For 8 crystals of three elements, we worked out the band gaps. The method was HSEsol, and the program was VASP. The table shows the values. Before these calculations, the structures had been relaxed with a different method, LDA. We did not calculate the mean atomic mass. It comes directly from the formula of each crystal.

| crystal | band gap (eV) | mean atomic mass (u) |
|---|---|---|
| CsSrF3 (cubic perovskite) | 8.51 | 56 |
| Al2InSb3 (P3m1) | 1.55 | 89 |
| Mg6TeSe5 (R3) | 3.35 | 56 |
| Hg2SnSe4 (I-4) | 0.85 | 119 |
| Zn6TeSe5 (R3) | 2.35 | 76 |
| BaTiO3 (R3m) | 3.50 | 47 |
| ZnSnSb2 (I-42d) | 0.66 | 107 |
| RhRu3N (Pm-3m) | 0.00 | 84 |

The largest band gap belongs to CsSrF3, with 8.51 eV. The smallest band gap belongs to RhRu3N, with 0.00 eV. In most cases, a larger band gap goes with a lower mean atomic mass. There may be exceptions. The trend does not hold for Hg2SnSe4 and RhRu3N. Hg2SnSe4 has a band gap of 0.85 eV and RhRu3N one of 0.00 eV. Still, the mean atomic mass of Hg2SnSe4 is higher: 119 u against 84 u.